The table lists the ionisation energy, mean nearest-neighbour distance, surface energy and electron affinity of 10 films with (010) faces. All values were calculated with PBEsol in VASP 6.6.1.

| crystal | crystal structure | film | ionisation energy (eV) | mean nearest-neighbour distance (Å) | surface energy (J/m²) | electron affinity (eV) |
|---|---|---|---|---|---|---|
| TaNbO5(010) | P2_1/m | 7.7 Å | 6.51 | 1.868 | 0.675 | 4.119 |
| Al4SbAs2P(010) | Cm | 6.1 Å | 5.29 | 2.429 | 0.793 | 5.152 |
| TaCrO4(010) | Cmmm | 6.6 Å | 5.03 | 1.917 | 0.602 | 4.496 |
| Sr2CN2Cl2(010) | C2/m | 8.5 Å | 4.90 | 2.068 | 0.435 | 1.612 |
| Al5InAs6(010) | Cm | 6.1 Å | 5.35 | 2.465 | 0.838 | 5.078 |
| ZrHfO4(010) | P2_1/m | 3.4 Å | 7.25 | 1.957 | 1.067 | 2.982 |
| In3As2P(010) | Imm2 | 6.4 Å | 5.04 | 2.585 | 0.598 | 4.563 |
| Ga6As5P(010) | Cm | 17.9 Å | 4.93 | 2.404 | 0.713 | 4.138 |
| Ga4Sb2AsP(010) | Cm | 8.3 Å | 4.82 | 2.441 | 0.589 | 4.063 |
| ScAl3N4(010) | Cm | 6.4 Å | 5.08 | 1.854 | 1.879 | 2.531 |

ScAl3N4(010) came out with the highest surface energy (1.879 J/m²), while Sr2CN2Cl2(010) had the lowest (0.435 J/m²). Where the ionisation energy was higher, the surface energy was mostly higher too. Not every pair followed it. TaNbO5(010) had a higher ionisation energy than ScAl3N4(010) (6.51 eV against 5.08 eV), but a surface energy of 0.675 J/m², which was lower than the 1.879 J/m² of ScAl3N4(010). In3As2P(010) compared with Ga6As5P(010) is an exception too. Although the ionisation energy of In3As2P(010) is higher (5.04 eV against 4.93 eV), its surface energy is lower: 0.598 J/m² against 0.713 J/m². Although In3As2P(010) and ScAl3N4(010) were close in ionisation energy, at 5.04 eV and 5.08 eV, their surface energies of 0.598 J/m² and 1.879 J/m² were clearly apart. Averaged over the 3 crystals that contain aluminium, the surface energy was 1.170 J/m². For the remaining crystals the mean was 0.668 J/m².